# Calculated Poisson's ratio, minimum optical phonon frequency and maximum zone-centre phonon frequency without LO shift of crystals that contain silicon

The table covers 11 crystals that contain silicon. Their Poisson's ratio, minimum optical phonon frequency and maximum zone-centre phonon frequency without LO shift were obtained from calculations with MACE-MPA-0 in MACE.

| crystal | Poisson's ratio | min. optical phonon at Γ (cm⁻¹) | max. phonon at Γ, no LO shift (cm⁻¹) |
|---|---|---|---|
| Fe2SiGe (P2_1) | 0.227 | 137 | 347 |
| ZrHf2NiSi4 (Pm) | 0.313 | 86 | 398 |
| PdIr3SiGe3 (Pm) | 0.319 | 74 | 363 |
| NbVSi2 (Pmmm) | 0.328 | -145 | 390 |
| ZnSiBi2 (P4/mmm) | 0.438 | 28 | 98 |
| Ga4SiPb (R3m) | 0.426 | 34 | 213 |
| Co3PdSi3Ge (Pm) | 0.306 | 115 | 373 |
| Pt3SiGe (Cmcm) | 0.362 | 35 | 287 |
| GdScSi4 (I-4m2) | 0.381 | 30 | 467 |
| ZrTaSi2 (Pmmm) | 0.330 | -107 | 351 |
| CoNiSiGe (Pmmm) | 0.433 | -50 | 260 |

The highest Poisson's ratio belongs to ZnSiBi2 and the lowest Poisson's ratio to Fe2SiGe. Where the Poisson's ratio is higher, the minimum optical phonon frequency is usually lower. Compare Ga4SiPb and NbVSi2: Poisson's ratio 0.426 and 0.328, minimum optical phonon frequency 34 cm⁻¹ and -145 cm⁻¹. Despite the higher Poisson's ratio, Ga4SiPb has the higher minimum optical phonon frequency.

Phonon frequencies listed as negative are imaginary. Where they occur, the structure is not stable as given.